For 8 crystals of three elements we tabulate the volume per atom and density. These are computed results, obtained with PET-OMat-S using UPET 0.3.1. Bear in mind that the mean atomic mass is a property of the formula alone and not an output of the calculations.

<table>
<tr><th>crystal</th><th>structure</th><th>volume per atom (Å³)</th><th>mean atomic mass (u)</th><th>density (g/cm³)</th></tr>
<tr><td>Mg3ZnO4</td><td>C2/m</td><td>9.78</td><td>25.29</td><td>4.29</td></tr>
<tr><td>Cu2BrCl</td><td>P3m1</td><td>21.42</td><td>60.61</td><td>4.70</td></tr>
<tr><td>CsCdF3</td><td>cubic perovskite</td><td>18.98</td><td>60.46</td><td>5.29</td></tr>
<tr><td>NaAg4Br5</td><td>C2/m</td><td>25.36</td><td>85.40</td><td>5.59</td></tr>
<tr><td>CoNiP</td><td>P-62m</td><td>10.79</td><td>49.53</td><td>7.62</td></tr>
<tr><td>Pb3TeSe2</td><td>C2/c</td><td>31.80</td><td>151.19</td><td>7.89</td></tr>
<tr><td>CoAuSn2</td><td>P-3m1</td><td>19.87</td><td>123.33</td><td>10.31</td></tr>
<tr><td>TaIrSi2</td><td>Pmn2_1</td><td>14.49</td><td>107.33</td><td>12.30</td></tr>
</table>

- For the volume per atom, the extremes are Pb3TeSe2 (31.80 Å³) and Mg3ZnO4 (9.78 Å³), the former being the largest and the latter the smallest.
- As a general trend, a crystal with a larger volume per atom tends to have a higher mean atomic mass too.
- The trend does not hold for Cu2BrCl and TaIrSi2. Although the volume per atom of Cu2BrCl is larger (21.42 Å³ against 14.49 Å³), its mean atomic mass of 60.61 u is lower than the 107.33 u of TaIrSi2.